This page collects calculated values of density and net spin moment per atom for 14 crystals that contain cobalt. All calculations were carried out in SIESTA with LDA.

| crystal | density (g/cm³) | net moment per atom (μB) |
|---|---|---|
| Mn2CoSb (F-43m) | 9.57 | 1.00 |
| FeCo2Ni (P4/mmm) | 9.50 | 1.46 |
| Co5Ni2Cu (P3m1) | 9.76 | 1.09 |
| CoRu3Si3Ge (Pm) | 8.29 | 0.02 |
| CoAg (WC type) | 10.37 | 0.81 |
| CdCoTe2 (R3m) | 6.61 | 0.32 |
| InCoAgPd3 (P3m1) | 11.27 | 0.32 |
| CoF2 (rutile) | 4.99 | 1.00 |
| Co2Ir (CdI2 type) | 14.86 | 0.93 |
| CoPt3O6 (Cmmm) | 11.45 | 0.29 |
| CoAu2Sn (P4mm) | 14.62 | 0.21 |
| CoCu2 (fluorite) | 8.15 | 0.45 |
| Sr3Co2Br2O5 (I4/mmm) | 5.66 | 0.24 |
| CoNi (WC type) | 9.73 | 1.12 |

The net spin moments per atom and densities listed here do not follow each other in any evident way. Of all entries, FeCo2Ni shows the largest net spin moment per atom (1.46 μB). At the other end stands CoRu3Si3Ge, with 0.02 μB.